**Calculated minimum direct gaps of crystals that contain molybdenum**

I have now computed minimum direct gaps for 14 crystals that contain molybdenum with vdW-DF-cx, running SIESTA, and the results are collected in the following table. For the structures I used geometries previously relaxed with rev-vdW-DF2. The column of mean atomic mass is derived from the formula of each crystal rather than calculated.

```
crystal	mean atomic mass (u)	minimum direct gap (eV)
MoO3 (P2_1/m)	35.99	2.6
MoO3 (Pnma)	35.99	2.6
MoS2 (P6_3/mmc)	53.36	1.7
WMoS4 (P-6m2)	68.01	1.5
MoSe2 (P6_3/mmc)	84.63	1.4
MoTeSe (P6_3mc)	100.84	1.2
Mo4Te7S (Cm)	109.09	0.8
WMoTe2Se2 (P3m1)	115.49	1.1
WMoTe3S (Pmc2_1)	115.77	0.8
WMo3Te6Se2 (Cm)	116.27	1.0
MoTe2 (P6_3/mmc)	117.05	1.0
WMoTe3Se (P3m1)	123.59	0.7
W2Mo2Te7Se (P3m1)	127.65	0.7
WMoTe4 (Cm)	131.70	1.0
```

On the whole, a lower mean atomic mass is mostly found in the crystals whose minimum direct gap is larger. I note an exception in WMo3Te6Se2 compared with Mo4Te7S: its minimum direct gap is larger (1.0 eV versus 0.8 eV), while its mean atomic mass is higher (116.27 u versus 109.09 u). Down the group, the minimum direct gap goes down at every step: MoS2 1.7 eV, MoSe2 1.4 eV, MoTe2 1.0 eV. I split the table: the mean minimum direct gap is 0.9 eV for the 9 crystals that contain tellurium and 2.0 eV for the remaining ones.